# The elastic constant C44 and elastic constant C13 of crystals of space group P3m1, as calculated

Below are the elastic constant C44 and elastic constant C13 of 9 crystals of space group P3m1, all calculated with SevenNet-l3i5 in SevenNet 0.13.0.

\begin{tabular}{lrr}
\hline
crystal & C44 (GPa) & C13 (GPa) \\
\hline
ScInN2 & 60 & 93.37 \\
Cd6TeSe2S3 & 12 & 33.22 \\
TiNbN2 & 42 & 180.75 \\
LuYSc2O6 & 74 & 101.06 \\
ZrNbCN & 142 & 184.88 \\
Cd4Hg2TeSe5 & 11 & 29.04 \\
TiWC & 83 & 183.31 \\
Si11Pb & 26 & 46.49 \\
BeCd5Se3S3 & 11 & 37.15 \\
\hline
\end{tabular}

Of all the crystals here, ZrNbCN has the highest elastic constant C13 (184.88 GPa) and Cd4Hg2TeSe5 the lowest (29.04 GPa). Where the elastic constant C44 is higher, the elastic constant C13 tends to be higher too. ScInN2 doesn't follow this. Its elastic constant C44 is higher than that of TiNbN2 (60 GPa against 42 GPa), yet its elastic constant C13, 93.37 GPa, is lower than the 180.75 GPa of TiNbN2.